Results for sheets that contain selenium: energy above the bulk and mean nearest-neighbour distance

I've put the energy above the bulk and mean nearest-neighbour distance of 13 sheets that contain selenium into the table below. The figures come from LDA calculations run in VASP 6.6.1.

| crystal | form | energy above the bulk (J/m²) | mean nearest-neighbour distance (Å) |
|---|---|---|---|
| PtSeS | 3 layers | 0.449 | 2.4268 |
| PtSnSe4 | 2 layers | 0.282 | 2.5327 |
| ZrTeSe | single layer | 0.273 | 2.7213 |
| ZrSe2 | 4 layers | 0.260 | 2.6603 |
| TaSe2 | 3 layers | 0.241 | 2.5731 |
| WSeS | 2 layers | 0.234 | 2.4334 |
| HfSeS | 2 layers | 0.214 | 2.5518 |
| SnSe2 | 4 layers | 0.213 | 2.7044 |
| WSe2 | 3 layers | 0.209 | 2.5151 |
| GeSeS | single layer | 0.209 | 2.4486 |
| SnSeS | 4 layers | 0.196 | 2.6200 |
| InSe | single layer | 0.170 | 2.6183 |
| NbSeO | 2 layers | 0.154 | 2.2382 |

Comparing mean nearest-neighbour distance with energy above the bulk across these crystals, I find no recognisable pattern.